Below are the minimum direct gap and electron affinity of 13 films with (0001) faces. All values were calculated with LDA using CP2K 2026.2. For the geometry, we relied on structures relaxed earlier with PBE.

| crystal | crystal structure | film | minimum direct gap (eV) | electron affinity (eV) |
|---|---|---|---|---|
| Ge3N4(0001) | P6_3/m | 7.8 Å | 0.56 | 5.62 |
| In2O3(0001) | R-3c | 7.4 Å | 1.40 | 5.67 |
| TiZnO3(0001) | R-3 | 18.8 Å | 3.04 | 3.81 |
| Ti3Se4(0001) | P6_3/m | 5.3 Å | 0.17 | 4.54 |
| Cu3AgO2(0001) | R-3m | 6.2 Å | 1.02 | 5.02 |
| Si15As2N18(0001) | – | 7 Å, As at the surface | 1.21 | 4.31 |
| Si15P2N18(0001) | – | 7 Å, P at the surface | 1.67 | 4.75 |
| La2O3(0001) | P-3m1 | 12.4 Å | 4.01 | 2.01 |
| Y2O3(0001) | R-3c | 15.2 Å | 2.61 | 1.32 |
| Al2O3(0001) | R-3c | 6.6 Å | 4.93 | 2.34 |
| Si15Sb2N18(0001) | – | 7 Å, Sb at the surface | 1.48 | 4.03 |
| Si3N4(0001) | P6_3/m | 7.3 Å | 1.94 | 4.36 |
| ScInO3(0001) | R-3 | 4.8 Å | 2.04 | 3.78 |

None of the other crystals reaches the minimum direct gap of Al2O3(0001), which is 4.93 eV, and none goes below that of Ti3Se4(0001), which is 0.17 eV. Where the electron affinity is larger, the minimum direct gap is usually smaller. A case that breaks the pattern is In2O3(0001) next to Ti3Se4(0001). Its electron affinity is larger, 5.67 eV compared with 4.54 eV, and still its minimum direct gap is larger, 1.40 eV compared with 0.17 eV. The mean minimum direct gap is 2.72 eV among the 7 crystals that contain oxygen and 1.17 eV among those that don't.